This table contains surface energy, mean nearest-neighbour distance and density of states near the Fermi level of 12 films that contain boron, computed at the PBEsol level with VASP.

| crystal | crystal structure | film | surface energy (J/m²) | mean nearest-neighbour distance (Å) | DOS within 0.2 eV of the Fermi level (states/eV per atom) |
|---|---|---|---|---|---|
| Li2Pt3B(001) | P4_332 | 5.1 Å | 1.7 | 2.2495 | 0.3 |
| CoW2B2(100) | Immm | 9.5 Å | 4.2 | 2.0482 | 0.5 |
| Ni2B(101) | I4/mcm | 4.8 Å | 2.6 | 2.0319 | 0.5 |
| Ta3B4(010) | Immm | 8.2 Å | 4.1 | 2.0290 | 0.5 |
| CoNiB(010) | Ima2 | 7.4 Å | 3.2 | 1.9938 | 1.0 |
| TaB2(11-20) | P6/mmm | 4.6 Å | 2.9 | 1.9756 | 0.3 |
| CoB(010) | Cmcm | 3.6 Å | 2.9 | 1.9501 | 1.0 |
| CoNiB2(110) | Amm2 | 6.2 Å | 2.1 | 1.9131 | 0.5 |
| OsB2(100) | Pmmn | 7.2 Å | 2.9 | 1.8960 | 0.3 |
| WMoB4(11-20) | R3m | 6.0 Å | 3.3 | 1.8799 | 0.4 |
| FeB(001) | Pnma | 4.0 Å | 3.2 | 1.8623 | 0.4 |
| LuNi2B2C(100) | I4/mmm | 3.4 Å | 2.4 | 1.7936 | 0.5 |

The mean nearest-neighbour distance and the density of states near the Fermi level do not appear to be related in any clear way here.